# Crystals of space group C2 that contain nitrogen compared by density and bulk modulus

For 15 crystals of space group C2 that contain nitrogen, the table gives the density and bulk modulus as calculated with PET-OMAD-S in UPET 0.3.1. We take the mean atomic mass from the formula, so it does not depend on the calculations.

| crystal | mean atomic mass (u) | density (g/cm³) | bulk modulus (GPa) |
|---|---|---|---|
| Na3LiH8N4 | 9 | 1.38 | 14 |
| Al2Ga4As3P2N | 53 | 4.52 | 82 |
| YSc4AlN6 | 32 | 4.66 | 198 |
| Sc4AlGaN6 | 30 | 4.79 | 213 |
| Al3Ga3In2As6N2 | 62 | 5.03 | 76 |
| Cu2NCl | 44 | 5.21 | 90 |
| YScN2 | 40 | 5.27 | 172 |
| Sc2Al2GaInN6 | 34 | 5.59 | 213 |
| Cu2IN | 67 | 5.76 | 76 |
| Ta2Zn3CdN6 | 63 | 8.77 | 96 |
| Zr2HfCN2 | 67 | 9.28 | 235 |
| Ta2Nb2AsN3 | 83 | 11.03 | 246 |
| Hf5TiMo2N4 | 99 | 11.82 | 185 |
| ZrHf3Ta2N6 | 89 | 13.42 | 265 |
| Ta3NbN4 | 86 | 13.47 | 309 |

A higher bulk modulus largely goes together with a higher density, though not for every pair of crystals. Compared with Cu2IN, YSc4AlN6 has a higher bulk modulus (198 GPa against 76 GPa) but a lower density (4.66 g/cm³ against 5.76 g/cm³), contrary to the trend.

Another exception involves Sc4AlGaN6 and Ta2Zn3CdN6. The bulk modulus of Sc4AlGaN6 is higher, at 213 GPa compared with 96 GPa, but its density of 4.79 g/cm³ is lower than the 8.77 g/cm³ of Ta2Zn3CdN6. The bulk modulus ranges from 14 GPa for Na3LiH8N4 to 309 GPa for Ta3NbN4.